Below are the defect formation energy and outward shift of the neighbours of 8 selenium vacancies. All values come from calculations with SevenNet-0+D3(BJ) in SevenNet.

| crystal | crystal structure | defect | defect formation energy (eV) | mean outward shift of neighbours (Å) |
|---|---|---|---|---|
| WMoTeSe3 | P3m1 | Se vacancy (site 3 of 3), cell of 23 atoms | 3.222 | 0.1 |
| WMoSe4 | P-6m2 | Se vacancy (next to 3 W), cell of 23 atoms | 3.140 | 0.0 |
| ZrHfSe4 | P-3m1 | Se vacancy (site 1 of 4), cell of 35 atoms | 2.820 | 0.2 |
| HfSeS | P3m1 | Se vacancy, cell of 26 atoms | 2.692 | 0.2 |
| MoSeS | P-6m2 | Se vacancy, cell of 23 atoms | 2.620 | −0.1 |
| Ga3InSe3S | P3m1 | Se vacancy (site 1 of 3), cell of 31 atoms | 2.380 | −0.1 |
| Ga4Se3S | P3m1 | Se vacancy (site 3 of 3), cell of 31 atoms | 2.297 | −0.2 |
| Ga4SeS3 | Imm2 | Se vacancy, cell of 31 atoms | 2.150 | −0.2 |

There is a general trend in the table. When the outward shift of the neighbours is larger, the defect formation energy is in most cases higher as well. An exception can be seen in the Se vacancy in HfSeS and the Se vacancy in WMoSe4. With an outward shift of the neighbours of 0.2 Å against 0.0 Å, the Se vacancy in HfSeS has the larger outward shift of the neighbours, and still its defect formation energy is lower: 2.692 eV against 3.140 eV for the Se vacancy in WMoSe4.

Among the crystals, 5 contain sulfur. Their mean defect formation energy is 2.428 eV, while the other crystals have a mean of 3.061 eV. With 3.222 eV, the defect formation energy of the Se vacancy in WMoTeSe3 is the highest in the table. The defect formation energy of the Se vacancy in Ga4SeS3, 2.150 eV, is the lowest.

All defects are taken as neutral. Their energies refer to atoms exchanged with the pure elements.